**Crystals that contain hafnium: elastic constant C12, elastic constant C44 and mean nearest-neighbour distance**

The elastic constant C12, elastic constant C44 and mean nearest-neighbour distance of 12 crystals that contain hafnium were calculated with SevenNet-l3i5+D3(BJ). The program was SevenNet. The results are in the table. The mean atomic mass was worked out from the formula. It is not a result of the calculations.

| crystal | C12 (GPa) | C44 (GPa) | mean atomic mass (u) | mean nearest-neighbour distance (Å) |
|---|---|---|---|---|
| HfSe2 (CdI2 type) | 30.0 | 13.9 | 112 | 2.67 |
| HfTiS4 (P-3m1) | 31.4 | 19.4 | 59 | 2.48 |
| HfS2 (CdI2 type) | 33.9 | 16.3 | 81 | 2.54 |
| HfSeS (P3m1) | 34.0 | 14.8 | 97 | 2.58 |
| Hf2SiGeO8 (I-4m2) | 80.3 | 88.2 | 49 | 1.76 |
| BaNaHfNbO6 (F-43m) | 83.1 | 76.7 | 53 | 2.20 |
| HfSiC2 (P3m1) | 110.1 | 29.6 | 58 | 1.95 |
| HfSi5C6 (P3m1) | 125.7 | 33.8 | 33 | 1.90 |
| HfGe5N8 (R-3m) | 145.9 | 118.0 | 47 | 1.94 |
| HfZn2GeO6 (R3) | 161.1 | 84.6 | 48 | 1.95 |
| Hf3N4 (Fd-3m) | 167.5 | 87.0 | 84 | 2.11 |
| HfGe5N8 (I-4) | 237.7 | 91.8 | 47 | 1.86 |

As a rule, the elastic constant C44 is lower in the crystals whose mean nearest-neighbour distance is larger. The rule is not strict. The trend has exceptions. One is Hf3N4. Its mean nearest-neighbour distance is 2.11 Å, above the 1.90 Å of HfSi5C6. But its elastic constant C44, 87.0 GPa, is higher than the 33.8 GPa of HfSi5C6.